**Crystals that contain cobalt: density of states near the Fermi level and volume per atom**

For this table I ran GPAW 26.7.0 with r2SCAN on 12 crystals that contain cobalt and took their density of states near the Fermi level and volume per atom from the output. The mean atomic mass is not something I calculated. It follows directly from the formula.

```
crystal            mean atomic mass (u)  DOS within 0.2 eV of the Fermi level (states/eV per atom)  volume per atom (Å³)
TaCo4Mo (F-43m)                   85.44                                                       1.65                 12.11
CoNi3 (P6_3/mmc)                  58.75                                                       1.25                 10.63
TiAlCo4 (F-43m)                   51.76                                                       1.08                 11.68
CoPdPtW (Pmmm)                   136.07                                                       1.08                 14.24
TiCo2Ir (P4/mmm)                  89.49                                                       0.94                 12.30
Fe3Co2Ni (P4/mmm)                 57.35                                                       0.81                 11.51
Co2Pd (CdI2 type)                 74.76                                                       0.79                 12.42
CoBi (NiAs type)                 133.96                                                       0.76                 18.43
FeCo2Pd (I4/mmm)                  70.03                                                       0.73                 12.37
Co2CuSn (Heusler)                 75.03                                                       0.66                 12.70
Co3PtSi2Ge2 (Pm)                  71.66                                                       0.36                 13.09
Ga4CoIr3 (Im-3m)                 114.31                                                       0.27                 13.53
```

I get the largest volume per atom for CoBi (18.43 Å³) and the smallest volume per atom for CoNi3 (10.63 Å³). Where the volume per atom is larger, the mean atomic mass is mostly higher as well.

An exception I noticed is Co3PtSi2Ge2: its volume per atom of 13.09 Å³ is above the 12.30 Å³ of TiCo2Ir, but its mean atomic mass, 71.66 u, is lower than the 89.49 u I get for TiCo2Ir. The same happens with TiAlCo4 and CoNi3. The volume per atom is 11.68 Å³ for TiAlCo4 and 10.63 Å³ for CoNi3, so the volume per atom of TiAlCo4 is larger, and still the mean atomic mass of TiAlCo4 (51.76 u) is lower than that of CoNi3 (58.75 u).